Tin-doped crystals that contain silicon compared by distance to the site's neighbours, change in volume per atom and substitution energy

UPET calculations with PET-OMat-S gave the distance to the site's neighbours, change in volume per atom and substitution energy of the 12 tin-doped crystals that contain silicon in the table.

<table>
<tr><th>crystal</th><th>crystal structure</th><th>defect</th><th>mean distance to neighbours (Å)</th><th>change in volume (%)</th><th>substitution energy (eV)</th></tr>
<tr><td>Ca5Si3</td><td>I4/mcm</td><td>Sn-doped, cell of 32 atoms</td><td>3.35</td><td>1.5</td><td>−0.827</td></tr>
<tr><td>SiS2</td><td>I-42d</td><td>Sn-doped, cell of 48 atoms</td><td>2.43</td><td>1.9</td><td>0.965</td></tr>
<tr><td>Si7Ge5</td><td>R3</td><td>Sn-doped, cell of 24 atoms</td><td>2.58</td><td>2.0</td><td>0.416</td></tr>
<tr><td>Ti3TaSi4</td><td>Pmmm</td><td>Sn-doped, cell of 32 atoms</td><td>2.92</td><td>2.0</td><td>1.746</td></tr>
<tr><td>NaAlSi</td><td>Cmme</td><td>Sn-doped, −1% biaxial strain in the (110) plane, cell of 24 atoms</td><td>2.79</td><td>1.7</td><td>0.052</td></tr>
<tr><td>BaSi2</td><td>P4_332</td><td>Sn-doped, cell of 48 atoms</td><td>2.69</td><td>1.3</td><td>0.010</td></tr>
<tr><td>Pt3SiGe</td><td>Cmcm</td><td>Sn-doped, cell of 30 atoms</td><td>2.70</td><td>1.4</td><td>0.208</td></tr>
<tr><td>AlMoSi</td><td>P3_212</td><td>Sn-doped, cell of 27 atoms</td><td>2.76</td><td>1.8</td><td>1.341</td></tr>
<tr><td>CoNi3MoSi7</td><td>R3m</td><td>Sn-doped, cell of 36 atoms</td><td>2.50</td><td>2.4</td><td>1.081</td></tr>
<tr><td>PtSi</td><td>Pnma</td><td>Sn-doped, cell of 32 atoms</td><td>2.85</td><td>3.1</td><td>3.477</td></tr>
<tr><td>WSi2</td><td>I4/mmm</td><td>Sn-doped, cell of 27 atoms</td><td>2.72</td><td>2.6</td><td>2.236</td></tr>
<tr><td>ZrCuSiAs</td><td>P4/nmm</td><td>Sn-doped, cell of 32 atoms</td><td>2.73</td><td>1.4</td><td>1.448</td></tr>
</table>

Crystals with a higher substitution energy tend to have a larger change in volume per atom. Not every pair fits. Although the substitution energy of Sn-doped ZrCuSiAs is higher than that of Sn-doped Si7Ge5 (1.448 eV, 0.416 eV), its change in volume per atom, 1.4 %, is smaller than the 2.0 % of Sn-doped Si7Ge5. No crystal in the table exceeds Sn-doped PtSi in substitution energy (3.477 eV), and none falls below Sn-doped Ca5Si3 (−0.827 eV).